The table lists 14 crystals that contain nitrogen with their effective electron mass and minimum direct gap, calculated with GLLB-SC in GPAW. Prior to these calculations, all structures had been relaxed with PBEsol. Unlike the other columns, the mean atomic mass is fixed by the formula.

```
crystal       structure  electron mass (mₑ)  minimum direct gap (eV)  mean atomic mass (u)
LiH2N               I-4                0.59                      6.5                     6
AlBN2               R3m                0.45                      6.2                    16
Ca4SbBr2N         I-4m2                0.45                      3.3                    57
SiGeN2O              Cc                0.44                      6.2                    29
ZrSi5N8             I-4                0.43                      5.5                    25
BN          zinc blende                0.39                     11.4                    12
Si3Ge3N8             Cc                0.37                      5.3                    30
Si3Ge3N8             Pm                0.37                      5.3                    30
Al7InN8            Cmmm                0.37                      6.3                    26
Ca6AsPN2         P4/mmm                0.35                      2.3                    37
Si2Ge3SnN8           Pm                0.31                      3.8                    36
HfSi4GeN8         F-43m                0.30                      4.9                    34
Sn3N4            P6_3/m                0.13                      1.2                    59
GaIn2N3           P-3m1                0.11                      1.2                    57
```

Crystals with a larger effective electron mass mostly have a larger minimum direct gap as well. Against the tendency, the minimum direct gap of Ca4SbBr2N is smaller than that of Al7InN8 (3.3 eV against 6.3 eV), although Ca4SbBr2N has the larger effective electron mass (0.45 mₑ against 0.37 mₑ). The effective electron mass of LiH2N, 0.59 mₑ, is the largest effective electron mass in the table. At the other end stands GaIn2N3 with 0.11 mₑ.